The table collects PET-OMat-S results from UPET for the volume per atom and elastic constant C11 of 17 crystals of space group P-6m2.

```
crystal    volume per atom (Å³)  C11 (GPa)
La2CdP2Te                  34.8       59.8
Ba2ScAsC                   30.4       40.6
CaYbMg4                    26.6       63.4
MgHfHg6                    22.2       62.7
Mn2CdSb                    21.0       43.7
CuPd2Sn                    18.3      108.5
TiWPS                      15.8      148.1
FePd9                      15.1      217.5
Al6NiRu                    15.1      200.2
Co2AgPd                    14.0      235.6
NiPtRu2                    13.6      420.9
NbCrAlC                    13.1      283.1
Co3Ag                      12.7      252.4
Ti4AlCoN2                  12.5      295.5
TaNb2C3                    11.7      426.4
HfSiN2                     10.2      162.4
VW2N3                       9.8      595.3
```

VW2N3 has the highest elastic constant C11 in the table (595.3 GPa), and Ba2ScAsC has the lowest elastic constant C11 (40.6 GPa). The data show a broad trend in which the elastic constant C11 is lower where the volume per atom is larger.

Compared with HfSiN2, NiPtRu2 has a larger volume per atom (13.6 Å³ against 10.2 Å³) but a higher elastic constant C11 (420.9 GPa against 162.4 GPa), contrary to the trend. Crystals that contain nitrogen, 3 in number, reach a mean elastic constant C11 of 351.1 GPa, while the others reach 183.1 GPa.